Calculated density of states near the Fermi level and Fermi velocity of crystals of three elements

In this exercise we examine 14 crystals of three elements. The table reports their density of states near the Fermi level and Fermi velocity, each calculated with optB86b-vdW as implemented in VASP 6.6.1. It should be mentioned that the crystal structures had been relaxed with PBEsol before these values were calculated.

| crystal | structure | DOS within 0.2 eV of the Fermi level (states/eV per atom) | mean Fermi velocity (×10⁵ m/s) |
|---|---|---|---|
| NiCuRu | Imm2 | 1.48 | 2.1 |
| AlCoCu | half-Heusler | 0.83 | 3.1 |
| TaNbC2 | Pmm2 | 0.81 | 3.5 |
| Ti2SiC | R-3m | 0.46 | 4.1 |
| Ti2CN | R-3m | 0.33 | 6.0 |
| TaMoN2 | P-3m1 | 0.39 | 6.1 |
| LaPt2Si | R-3m | 0.45 | 6.2 |
| Hg2TeSe | R-3m | 0.55 | 6.8 |
| Si2GeC | R3m | 0.23 | 7.7 |
| TaNbMo2 | Heusler | 0.58 | 8.1 |
| GaInSb2 | Cm | 0.40 | 8.9 |
| Li2MgTl | Heusler | 0.31 | 10.1 |
| Al2CuAg | Pmmm | 0.25 | 11.1 |
| LiAg2Sn | Heusler | 0.23 | 12.2 |

On the whole, crystals with a higher Fermi velocity have a lower density of states near the Fermi level. The tendency does not hold in every case. Compare TaNbMo2 and Ti2CN: the former has the higher Fermi velocity (8.1 ×10⁵ m/s against 6.0 ×10⁵ m/s), but its density of states near the Fermi level is higher (0.58 states/eV per atom against 0.33 states/eV per atom). If we separate the 3 crystals that contain copper from the rest, we find a mean density of states near the Fermi level of 0.85 states/eV per atom for them and of 0.43 states/eV per atom for the others.